Below are mean nearest-neighbour distance and surface energy of 10 films with (100) faces, calculated with PET-OMat-S using UPET.

```
crystal        crystal structure    film  mean nearest-neighbour distance (Å)  surface energy (J/m²)
TaTe4(100)                P4/mcc  13.2 Å                                2.890                    0.0
Ni3Sb(100)                  Pmmn   8.6 Å                                2.559                    1.2
ZrNiGe2(100)              Pmn2_1   5.9 Å                                2.508                    1.2
W3Si4Ge2(100)               Fmm2   4.6 Å                                2.551                    1.8
IrO2(100)                 rutile   4.5 Å                                1.969                    1.8
Ni3Pt(100)                  C2/m   8.5 Å                                2.510                    1.8
CoCu2(100)                I4/mmm   4.9 Å                                2.378                    1.9
Fe2Ni3(100)                 C2/m   3.6 Å                                2.416                    2.3
ZrCo2Si2(100)             I4/mmm   5.6 Å                                2.342                    2.4
FeCo(100)                   Cmmm   6.9 Å                                2.395                    2.7
```

The mean nearest-neighbour distance ranges from 1.969 Å for IrO2(100) to 2.890 Å for TaTe4(100). Where the surface energy is higher, the mean nearest-neighbour distance is mostly smaller. Compare Fe2Ni3(100) and IrO2(100): the surface energy of Fe2Ni3(100) is higher (2.3 J/m² against 1.8 J/m²), while its mean nearest-neighbour distance is larger (2.416 Å against 1.969 Å).